## Density of states near the Fermi level, Fermi velocity and mean nearest-neighbour distance of crystals that contain aluminium

This page collects the calculated density of states near the Fermi level, Fermi velocity and mean nearest-neighbour distance of 8 crystals that contain aluminium, obtained with TPSS in VASP 6.6.1.

```
crystal               DOS within 0.2 eV of the Fermi level (states/eV per atom)  mean Fermi velocity (×10⁵ m/s)  mean nearest-neighbour distance (Å)
AlGaCo2 (Heusler)                                                         0.563                             2.8                               2.4581
TaAl3 (I4/mmm)                                                            0.156                             3.5                               2.7148
MnAlNi2 (Heusler)                                                         0.665                             4.3                               2.4852
ZrAlC2 (P4/mmm)                                                           0.610                             4.4                               2.2342
AlRu (CsCl type)                                                          0.797                             5.5                               2.5905
LiAl (Fd-3m)                                                              0.162                             5.5                               2.7336
AlPt (R-3m)                                                               0.269                             9.8                               2.6372
Al2Pt (antifluorite)                                                      0.390                            10.0                               2.5647
```

Crystals with a larger mean nearest-neighbour distance mostly have a lower density of states near the Fermi level. Not all crystals follow this. AlRu has a larger mean nearest-neighbour distance than AlGaCo2 (2.5905 Å against 2.4581 Å) but a higher density of states near the Fermi level (0.797 states/eV per atom against 0.563 states/eV per atom). The mean nearest-neighbour distance ranges from 2.2342 Å for ZrAlC2 to 2.7336 Å for LiAl.